Work function, mean nearest-neighbour distance and surface energy of films that contain strontium

For each of 17 films that contain strontium, work function, mean nearest-neighbour distance and surface energy are given. These were obtained with PBEsol, run in the unnamed plane-wave code.

| crystal | crystal structure | film | work function (eV) | mean nearest-neighbour distance (Å) | surface energy (J/m²) |
|---|---|---|---|---|---|
| SrCu2N2(110) | P2/m | 12.5 Å | 2.958 | 1.98 | 0.0 |
| Sr2N(11-20) | R-3m | 3.8 Å | 1.880 | 2.34 | 0.5 |
| SrZrO2(11-20) | R3m | 3.6 Å | 2.458 | 2.14 | 0.5 |
| Sr2As(100) | I4/mmm | 11.9 Å | 2.500 | 3.16 | 0.5 |
| Sr3MnN3(0001) | P6_3/m | 7.8 Å | 2.729 | 2.09 | 0.7 |
| SrCu2Sb2(100) | P4/nmm | 9.0 Å | 4.062 | 2.70 | 0.7 |
| SrNiAgAs2(100) | I-4m2 | 8.5 Å | 3.855 | 2.55 | 0.8 |
| Sr2FeCuSO3(100) | P4/nmm | 5.8 Å | 3.321 | 2.12 | 0.9 |
| BaSrCa2Sb2O(100) | I4mm | 12.0 Å | 2.969 | 2.74 | 0.9 |
| Sr2Cu3O5(100) | Cmmm | 5.8 Å | 3.961 | 1.99 | 1.0 |
| SrZnAu5(100) | I-4m2 | 10.7 Å | 4.584 | 2.77 | 1.0 |
| Sr2AlO4(100) | I4/mmm | 9.4 Å | 4.917 | 2.07 | 1.1 |
| Sr3P2(10-10) | P-3m1 | 17.6 Å | 3.521 | 2.97 | 1.1 |
| SrPdAs(11-20) | P6_3/mmc | 6.4 Å | 3.580 | 2.66 | 1.1 |
| BaSrRh4Ge4(010) | C2/m | 8.4 Å | 3.901 | 2.55 | 1.3 |
| SrYCoO4(100) | I4mm | 5.5 Å | 3.379 | 2.02 | 1.4 |
| Sr2HfRuO6(100) | I4/m | 8.4 Å | 4.293 | 2.05 | 1.4 |

Where the surface energy is higher, the work function is usually larger as well. Against this trend, the work function of SrYCoO4(100) (3.379 eV) is smaller than that of SrCu2Sb2(100) (4.062 eV), even though the surface energy of SrYCoO4(100) (1.4 J/m²) is higher than that of SrCu2Sb2(100) (0.7 J/m²). Of all entries, Sr2AlO4(100) has the largest work function (4.917 eV) and Sr2N(11-20) the smallest (1.880 eV). A mean work function of 2.522 eV is found for the 3 crystals that contain nitrogen, against 3.664 eV for the rest.